Calculated with LDA in Quantum ESPRESSO 7.5, the net spin moments per atom of 17 crystals of space group Cmmm are collected in the table below. Prior to the calculations, each structure was relaxed with PBEsol. Mean atomic mass in the table comes from the chemical formula, not from the calculations.

| crystal | net moment per atom (μB) | mean atomic mass (u) |
|---|---|---|
| MnFeCo | 1.8 | 56.57 |
| Fe2PdPt | 1.6 | 103.30 |
| MnFe2Ni2Pt3 | 1.4 | 108.66 |
| Mn2Co2N | 1.3 | 48.35 |
| MnFe2Ni9 | 1.2 | 57.91 |
| LaCo3Ni2 | 0.8 | 72.18 |
| MnCr2Ni2Pt3 | 0.7 | 107.69 |
| MgFeF4 | 0.7 | 26.02 |
| VFeO4 | 0.3 | 28.46 |
| ZnCuF4 | 0.2 | 34.15 |
| TiVO4 | 0.2 | 27.13 |
| La3Al2FeO9 | 0.1 | 44.70 |
| NbVSe4 | 0.0 | 76.62 |
| La3Al2RuO9 | 0.0 | 47.72 |
| RuPbO4 | 0.0 | 62.04 |
| TaVSe2O2 | 0.0 | 70.31 |
| FeW | 0.0 | 119.84 |

No clear relation between net spin moment per atom and mean atomic mass shows up in this table. Mean net spin moment per atom: 1.3 μB for the 5 crystals that contain manganese, 0.3 μB for all others.